Crystals that contain silicon, calculated formation energy, mean nearest-neighbour distance and density

VASP calculations with PBEsol give the formation energy, mean nearest-neighbour distance and density listed here for 13 crystals that contain silicon. Unlike the other columns, mean atomic mass needs no calculation beyond the formula.

| crystal | mean atomic mass (u) | formation energy (eV/atom) | mean nearest-neighbour distance (Å) | density (g/cm³) |
|---|---|---|---|---|
| CoNiW2Si2 (R-3m) | 90.25 | 0.1240 | 2.406 | 10.268 |
| HfTiWMoSi4 (Pm) | 77.31 | −0.3770 | 2.602 | 8.515 |
| Ni3PtSi3Ge (Pm) | 66.01 | −0.5643 | 2.306 | 8.468 |
| Mo4SiGe7 (Pm) | 76.69 | −0.2709 | 2.567 | 8.323 |
| NiRuSi2 (P4mm) | 53.98 | −0.5639 | 2.333 | 7.363 |
| Hf2Si3Ge4C (R3m) | 74.38 | 0.1817 | 2.324 | 7.154 |
| Y2FeRuSi2 (P-4m2) | 65.15 | −0.7687 | 2.548 | 6.025 |
| Si3PbC4 (Pmm2) | 42.44 | 0.2602 | 1.927 | 5.913 |
| ZrTi2VSi4 (Pmm2) | 43.78 | −0.5295 | 2.556 | 4.845 |
| ZrTiSi4 (P2/c) | 41.91 | −0.6403 | 2.561 | 4.619 |
| SiSnP2 (I-42d) | 52.19 | 0.0137 | 2.393 | 4.189 |
| Si4Ge3Sn (P3m1) | 56.12 | 0.0709 | 2.416 | 4.132 |
| Si6Ge5Sn (P31m) | 54.20 | 0.0575 | 2.411 | 4.078 |

The highest density belongs to CoNiW2Si2 (10.268 g/cm³), the lowest to Si6Ge5Sn (4.078 g/cm³). Crystals with a higher density mostly have a higher mean atomic mass as well. The trend fails for Si3PbC4 against Si4Ge3Sn. Density: 5.913 g/cm³ and 4.132 g/cm³. Mean atomic mass: 42.44 u and 56.12 u. So Si3PbC4 has the higher density, yet its mean atomic mass is lower. Si4Ge3Sn is less dense than Si3PbC4 because its atoms take up more room (22.550 Å³ against 11.918 Å³ per atom). This more than offsets their greater mass. Among the 3 crystals that contain tin, the mean density is 4.133 g/cm³. Among the others it is 7.149 g/cm³. With almost equal density (6.025 g/cm³ and 5.913 g/cm³), Y2FeRuSi2 and Si3PbC4 still differ in mean atomic mass, at 65.15 u and 42.44 u.